Defect formation energy and gap between filled and empty levels in a set of point defects in crystals that contain tellurium

The following table holds calculated values. It gives the defect formation energy and gap between filled and empty levels for 10 point defects in crystals that contain tellurium. The calculations used r2SCAN in GPAW 26.7.0.

| crystal | crystal structure | defect | defect formation energy (eV) | gap between filled and empty levels (eV) |
|---|---|---|---|---|
| ZnCd4Te5 | R3m | Te vacancy (site 2 of 5), cell of 29 atoms | 2.958 | 1.13 |
| MgPbTeSe | R3m | Se vacancy, cell of 27 atoms | 2.884 | 0.96 |
| Pb3TeSe2 | P2/m | Te vacancy, cell of 23 atoms | 2.125 | 0.09 |
| Cu3TeS3Cl | R3m | Cu vacancy, cell of 31 atoms | 0.640 | 0.00 |
| GeSn2Te2Se | P3m1 | Se interstitial, cell of 25 atoms | 1.347 | 0.29 |
| HgCdTe2 | P3m1 | Hg-on-Cd antisite, cell of 36 atoms | 0.688 | 0.21 |
| Mo5Te2Se8 | – | Se vacancy (site 7 of 8), sheet, cell of 29 atoms | 2.908 | 0.86 |
| Bi2Sb2Te5S | – | Te vacancy (site 3 of 5), sheet, cell of 19 atoms | 1.325 | 0.54 |
| NaSbTe2 | R-3m | Te-on-Na antisite, cell of 28 atoms | 2.480 | 0.00 |
| Ga2Te5 | I4/m | H interstitial, cell of 29 atoms | 1.306 | 0.00 |

The Te vacancy in Bi2Sb2Te5S has a defect formation energy of 1.325 eV, close to the 1.306 eV of the H interstitial in Ga2Te5. Its gap between filled and empty levels of 0.54 eV is clearly apart from the 0.00 eV of the H interstitial in Ga2Te5. As a rule, a higher defect formation energy goes with a larger gap between filled and empty levels in this table. Compare the Te-on-Na antisite in NaSbTe2 with the Hg-on-Cd antisite in HgCdTe2. The defect formation energy is higher for the Te-on-Na antisite in NaSbTe2 (2.480 eV against 0.688 eV). The gap between filled and empty levels is smaller for the Te-on-Na antisite in NaSbTe2 (0.00 eV against 0.21 eV). This runs against the tendency. We consider neutral defects only. Each energy assumes that atoms are exchanged with the pure elements.